# Data set: point defects in crystals that contain tin and their change in volume per atom, distance to the site's neighbours and maximum gap near the Fermi level

Each row of the table is one of 10 point defects in crystals that contain tin. The columns give change in volume per atom, distance to the site's neighbours and maximum gap near the Fermi level, calculated with PBEsol and the unnamed program.

```
crystal,crystal structure,defect,change in volume (%),mean distance to neighbours (Å),max. gap near the Fermi level (eV)
SnSiO4,C222_1,"Ga-doped, cell of 24 atoms",-0.7,1.8284,3.009
Sr2SnO4,Cmce,"Ge-doped, cell of 28 atoms",-3.2,1.9282,2.905
Ca2SnO4,Pbam,"Si-doped, cell of 28 atoms",-3.8,1.8843,2.746
MgCdSiSnO6,R3,"Cu-doped, cell of 40 atoms",0.2,2.1607,1.386
MgSnAsP,I2_12_12_1,"In-doped, cell of 32 atoms",0.0,2.5842,0.855
ZnSnP2,I-42d,"Mg-doped, cell of 40 atoms",-0.5,2.5107,0.812
MgZnSn2O6,R3,"Cu-doped, cell of 40 atoms",-0.1,2.0556,0.686
BeSnAs2,I-42d,25% In,-0.4,2.6158,0.557
SnO2,Pbcn,"Br-doped, cell of 24 atoms",8.2,2.5267,0.365
Mg2SnSe3,Immm,"Ga-doped, cell of 30 atoms",-2.1,2.8157,0.365
```

The maximum gap near the Fermi level and the distance to the site's neighbours are roughly opposed here. A larger maximum gap near the Fermi level generally comes with a smaller distance to the site's neighbours. An example against the trend is In-doped MgSnAsP compared with Cu-doped MgZnSn2O6. With 0.855 eV against 0.686 eV, In-doped MgSnAsP has the larger maximum gap near the Fermi level. Its distance to the site's neighbours, however, is larger: 2.5842 Å against 2.0556 Å. For Ga-doped Mg2SnSe3 the distance to the site's neighbours is 2.8157 Å, the largest value in the table. For Ga-doped SnSiO4 it is 1.8284 Å, the smallest value. Consider only the 6 crystals that contain oxygen. Their mean distance to the site's neighbours comes to 2.0640 Å. The remaining crystals give a mean of 2.6316 Å.